Here you will find 7 point defects in crystals that contain cobalt, each with its density of states near the Fermi level and maximum atomic spin moment as calculated in VASP at the LAK level. The structures used here come from an earlier relaxation with PBEsol.

| crystal | crystal structure | defect | DOS within 0.4 eV of the Fermi level (states/eV per atom) | max. spin moment of an atom (μB) |
|---|---|---|---|---|
| CoCu2 | fluorite | 25% Ru | 0.449 | 1.99 |
| TaAlCo2 | P4/mmm | 25% Cu | 0.528 | 1.49 |
| Co3NiSi4 | P4/mmm | 16.7% Fe | 0.320 | 1.52 |
| CoRuSi | P-62m | 16.7% Ni | 0.592 | 1.78 |
| YCo5 | P6/mmm | 10% Cu | 0.827 | 1.83 |
| TaNbAlCo | F-43m | W-doped, cell of 32 atoms | 0.633 | 1.58 |
| Co | fcc | H interstitial, cell of 28 atoms | 0.584 | 1.91 |

Looking at the maximum atomic spin moment, TaAlCo2 with 25% Cu is at the low end of the table with 1.49 μB and CoCu2 with 25% Ru at the high end with 1.99 μB. The density of states near the Fermi level and the maximum atomic spin moment vary largely independently of each other across the table.